Each row gives the calculated density and bulk modulus for one of 16 crystals of space group Pmc2_1. The calculations used MACE-MPA-0, run in MACE.

```
crystal     density (g/cm³)  bulk modulus (GPa)
ZrTaSi2                 8.3              173.49
LaLuB8                  6.3              184.74
PdIrSi2                10.0              169.86
Pd2SiGe                 8.4              123.43
PdPtSiGe               10.6              143.75
ZrNiSi2                 5.7              136.44
TiTaSi2                 7.9              164.94
NiRuGe2                 8.8              136.61
VIrSi2                  9.4              173.76
Zn2AgBiO4               7.5               70.17
VPt2Si3                10.0              172.69
ScTaGa2Ni2              8.9              136.97
FeMoB2                  7.8              251.72
ScNbB2                  5.4              164.98
ScTaGa2Ag2              9.0              117.91
MnRuP2                  7.3              206.19
```

Within this set, the bulk modulus does not follow the density in any recognizable way. At the two ends of the range in density stand PdPtSiGe, with 10.6 g/cm³, and ScNbB2, with 5.4 g/cm³.